Crystals that contain vanadium: formation energy and mean nearest-neighbour distance

For 13 crystals that contain vanadium, the formation energy and mean nearest-neighbour distance below were calculated with PBEsol using VASP 6.6.1. The mean atomic mass is not calculated but follows from the formula.

| crystal | structure | formation energy (eV/atom) | mean nearest-neighbour distance (Å) | mean atomic mass (u) |
|---|---|---|---|---|
| VNiPd | P4/nmm | 0.0418 | 2.453 | 72.0 |
| VRuBi2O6 | P4/mmm | −1.2953 | 2.081 | 66.6 |
| HfNb4VN6 | P3m1 | −1.3230 | 2.166 | 57.1 |
| TiV3Co2Pd2Si4 | Pm | −0.6734 | 2.346 | 53.6 |
| VMo4Si10 | I4/mmm | −0.5889 | 2.568 | 47.7 |
| HfNb2VO8 | Pmmm | −2.8254 | 2.012 | 45.3 |
| VCu4O4 | I-4 | −1.0637 | 1.875 | 41.0 |
| Sc2TaVO8 | I-4 | −3.0882 | 1.872 | 37.5 |
| Li2VBiO6 | R3 | −1.7907 | 1.923 | 37.0 |
| TiV2C3 | Immm | −0.6615 | 2.076 | 31.0 |
| V4N5 | I4/m | −1.1425 | 1.951 | 30.4 |
| VFeO4 | Cmcm | −1.8761 | 1.750 | 28.5 |
| NaV2HO6 | R3 | −2.0095 | 1.690 | 22.2 |

The largest mean nearest-neighbour distance belongs to VMo4Si10 (2.568 Å), the smallest mean nearest-neighbour distance to NaV2HO6 (1.690 Å). A larger mean nearest-neighbour distance tends to go with a higher mean atomic mass. The tendency fails for VMo4Si10 compared with VRuBi2O6: mean nearest-neighbour distance 2.568 Å against 2.081 Å, yet mean atomic mass 47.7 u against 66.6 u, so its mean atomic mass is lower despite its larger mean nearest-neighbour distance.